Calculated values (PBE, CP2K 2026.2) of the change in volume per atom and distance to the site's neighbours for 9 point defects in crystals that contain boron follow.

| crystal | crystal structure | defect | change in volume (%) | mean distance to neighbours (Å) |
|---|---|---|---|---|
| Al2B3Sb5 | Imm2 | 20% Te | 1.1 | 2.36 |
| WMoB4 | R3m | 25% C | −0.3 | 1.68 |
| OsB2 | Pmmn | 12.5% C | −0.8 | 1.76 |
| LaB6 | Pm-3m | 4.17% Al | 5.6 | 2.01 |
| BAs | zinc blende | Sb-doped, cell of 32 atoms | 1.9 | 2.23 |
| Al4B2Sb3As3 | P3m1 | Sn-doped, cell of 36 atoms | −0.3 | 2.60 |
| HfTiBN | R3m | 14.3% C | 0.4 | 2.25 |
| ScRh3B | Pm-3m | 12.5% Ti | −0.4 | 2.85 |
| WB | I4_1/amd | 25% P | 13.9 | 2.51 |

The largest distance to the site's neighbours in the table belongs to ScRh3B with 12.5% Ti (2.85 Å), the smallest to WMoB4 with 25% C (1.68 Å). Here distance to the site's neighbours and change in volume per atom vary without a clear connection.